Values of band gap and effective electron mass for 14 crystals of space group P2_1/m that contain oxygen follow. They were calculated with PBE in CP2K 2026.2. All calculations used structures relaxed earlier with PBEsol.

| crystal | band gap (eV) | electron mass (mₑ) |
|---|---|---|
| Y2Si2O7 | 5.468 | 0.5 |
| Li2SiSnCO7 | 3.353 | 0.6 |
| BaHfAl2O6 | 2.370 | 0.7 |
| Na2SiSnCO7 | 3.264 | 0.6 |
| Ag2CO3 | 0.533 | 0.8 |
| Na3MnAsCO7 | 1.313 | 0.5 |
| BaTiAl2O6 | 1.654 | 1.0 |
| SrSnO2 | 1.761 | 1.0 |
| NaHO | 3.128 | 0.5 |
| HfSnO4 | 2.732 | 0.4 |
| Ag2SiSnCO7 | 1.716 | 0.4 |
| HfGeO4 | 3.957 | 0.7 |
| Na3MnPCO7 | 2.291 | 0.5 |
| K2SiSnCO7 | 3.263 | 0.7 |

The band gap is largest for Y2Si2O7 (5.468 eV) and smallest for Ag2CO3 (0.533 eV). Here the effective electron mass says little about the band gap. The series Li2SiSnCO7 3.353 eV, Na2SiSnCO7 3.264 eV, K2SiSnCO7 3.263 eV changes one element down a group, and the band gap drops with each step. The mean band gap is 3.413 eV among the 5 crystals that contain silicon and 2.193 eV among the others.